For 8 crystals with the rutile structure, the table gives the volume per atom, lattice parameter c and density as calculated with MACE-MPA-0+D3(BJ) in MACE. Unlike the other values, the mean atomic mass follows directly from the formula.

```
crystal  volume per atom (Å³)  mean atomic mass (u)  c (Å)  density (g/cm³)
ZrO2                    13.14                 41.07  3.287              5.2
TeI2                    47.35                127.13  3.975              4.5
MgH2                     9.70                  8.77  3.004              1.5
PbBr2                   38.19                122.34  4.578              5.3
SnO2                    12.33                 50.24  3.218              6.8
TeBr2                   40.96                 95.80  3.861              3.9
BaH2                    23.75                 46.45  4.405              3.2
ZnF2                    12.05                 34.46  3.168              4.7
```

As a rule, where the volume per atom is larger, the mean atomic mass is higher too. Compare ZrO2 with SnO2: ZrO2 has the larger volume per atom, 13.14 Å³ against 12.33 Å³, while its mean atomic mass of 41.07 u is lower than the 50.24 u of SnO2. For volume per atom, the values run between 9.70 Å³ for MgH2 and 47.35 Å³ for TeI2.